### Crystals of space group P2_1/m and their volume per atom, minimum optical phonon frequency and maximum zone-centre phonon frequency without LO shift

We calculate the volume per atom, minimum optical phonon frequency and maximum zone-centre phonon frequency without LO shift of 8 crystals of space group P2_1/m with PBEsol in the unnamed code, and the following table reports the results. We derive the mean atomic mass from the formula alone, not from the calculations.

| crystal | volume per atom (Å³) | min. optical phonon at Γ (cm⁻¹) | max. phonon at Γ, no LO shift (cm⁻¹) | mean atomic mass (u) |
|---|---|---|---|---|
| Ti2BC | 10.3 | 212.6 | 767.7 | 29.6 |
| Ag2CO3 | 12.3 | 17.3 | 1496.4 | 46.0 |
| Ti2SiGe | 15.0 | 89.1 | 454.5 | 49.1 |
| ZrTiSi2 | 16.0 | 160.5 | 428.4 | 48.8 |
| Ga6S7 | 18.4 | -70.5 | 350.7 | 49.4 |
| SiSn2C | 21.0 | 53.9 | 706.9 | 69.4 |
| SiGeSn2 | 27.7 | 42.5 | 364.8 | 84.5 |
| SiSn2Pb | 32.2 | 22.5 | 320.5 | 118.2 |

SiSn2Pb shows the largest volume per atom in the table (32.2 Å³), while Ti2BC shows the smallest (10.3 Å³). On the whole, the mean atomic mass grows with the volume per atom, although the trend admits exceptions. ZrTiSi2 and Ti2SiGe depart from the trend. With a volume per atom of 16.0 Å³, ZrTiSi2 exceeds Ti2SiGe (15.0 Å³), yet the mean atomic mass of ZrTiSi2, 48.8 u, is lower than that of Ti2SiGe, 49.1 u. A minus sign in front of a phonon frequency marks it as imaginary. The structure that yields it does not remain stable in this form.